All values in the table are calculated. They cover the volume per atom, Fermi velocity and density of states near the Fermi level of 6 crystals that contain antimony and come from r2SCAN+D3(BJ) runs in VASP 6.6.1.

```
crystal          volume per atom (Å³)  mean Fermi velocity (×10⁵ m/s)  DOS within 0.2 eV of the Fermi level (states/eV per atom)
BaSb2 (P6/mmm)                  36.04                             4.8                                                       0.55
InAuSb2 (P3m1)                  31.12                             6.6                                                       0.52
InSb (I-4m2)                    26.98                            12.8                                                       0.38
GaSb (I-4m2)                    22.90                            13.1                                                       0.35
Al2SbP (P4/mmm)                 19.65                             5.7                                                       0.47
BSbAsP (R3m)                    18.39                            13.6                                                       0.21
```

At the top end, BaSb2 reaches a volume per atom of 36.04 Å³, and at the bottom end BSbAsP has 18.39 Å³. In most cases a crystal with a larger volume per atom also has a higher density of states near the Fermi level. One exception is InSb, whose volume per atom of 26.98 Å³ is larger than the 19.65 Å³ of Al2SbP, whilst its density of states near the Fermi level, 0.38 states/eV per atom, is lower than 0.47 states/eV per atom.